This table holds 6 films with (100) faces. Its columns give the ionisation energy, electron affinity and band gap. All values came from PBE calculations in GPAW.

| crystal | crystal structure | film | ionisation energy (eV) | electron affinity (eV) | band gap (eV) |
|---|---|---|---|---|---|
| Cs2C2SN2O(100) | – | 8 Å, O at the surface | 5.263 | 1.14 | 4.121 |
| MgO(100) | P4_2/mnm | 8.3 Å | 5.482 | 2.38 | 3.106 |
| AlGa2As3(100) | Imm2 | 8.1 Å | 5.112 | 3.99 | 1.123 |
| Y2ScInN4(100) | I-4m2 | 9.6 Å | 3.633 | 2.52 | 1.111 |
| CaHfTeO2(100) | I4mm | 7.6 Å | 2.985 | 1.89 | 1.099 |
| Pd2TeSe3(100) | P2_1 | 6.1 Å | 5.060 | 4.31 | 0.750 |

We saw a tendency in the table. Where the ionisation energy was higher, the band gap was mostly larger too. MgO(100) went against this. Its ionisation energy was higher than that of Cs2C2SN2O(100) (5.482 eV against 5.263 eV). Yet its band gap was smaller: 3.106 eV against 4.121 eV. The mean band gap was 2.775 eV for the 3 crystals that contain oxygen. It was 0.995 eV for all other crystals. The band gap ranged from 0.750 eV for Pd2TeSe3(100) to 4.121 eV for Cs2C2SN2O(100).